**Comparing crystals that contain boron by density and volume per atom**

Below are 8 crystals that contain boron with their density and volume per atom, as calculated in VASP with PBE.

```
crystal,structure,density (g/cm³),volume per atom (Å³)
Ir2B3,C2/m,13.562,10.208
FeNiB2,Pmn2_1,7.140,7.917
ZrNbB4,Pmmm,6.452,9.753
Sc2GaBN4,Pm,4.405,10.671
InB2P3,R3,3.919,16.197
YAl4BN6,P3m1,3.668,11.005
AlB3P4,P-43m,2.730,13.939
Sc2AlBP4,Pm,2.667,19.578
```

On the whole, the volume per atom and the density move in opposite directions: a larger volume per atom tends to come with a lower density. The trend breaks for Ir2B3 and FeNiB2. Ir2B3 has a volume per atom of 10.208 Å³ and FeNiB2 one of 7.917 Å³, yet the density is 13.562 g/cm³ for Ir2B3 and 7.140 g/cm³ for FeNiB2, so higher for Ir2B3. Ir2B3 is the denser of the two even though it has the larger volume per atom. The reason is that its atoms are heavier on average, 83 u against 34 u for FeNiB2. Averaged over the 3 crystals that contain phosphorus, the volume per atom is 16.571 Å³. For the rest it is 9.911 Å³.